Table of work function and mean nearest-neighbour distance for films with (001) faces

For 9 films with (001) faces, work function and mean nearest-neighbour distance as calculated with PBE using the unnamed plane-wave code.

| crystal | crystal structure | film | work function (eV) | mean nearest-neighbour distance (Å) |
|---|---|---|---|---|
| Ni(001) | fcc | 15.8 Å | 4.9 | 2.47 |
| WP(001) | Pnma | 12.5 Å | 4.8 | 2.46 |
| PtSi(001) | Pnma | 12.0 Å | 4.7 | 2.42 |
| NiSi(001) | Pnma | 14.0 Å | 4.5 | 2.29 |
| SrRuO3(001) | Pnma | 8.4 Å | 4.5 | 2.06 |
| TiCu(001) | – | 12 Å, Ti at the surface | 4.1 | 2.59 |
| Fe(001) | bcc | 8.5 Å | 3.9 | 2.46 |
| NbC(001) | rock salt | 13.5 Å | 3.6 | 2.18 |
| NaTl(001) | Fd-3m | 5.8 Å | 2.9 | 3.30 |

Work function shows no clear dependence on mean nearest-neighbour distance among these crystals.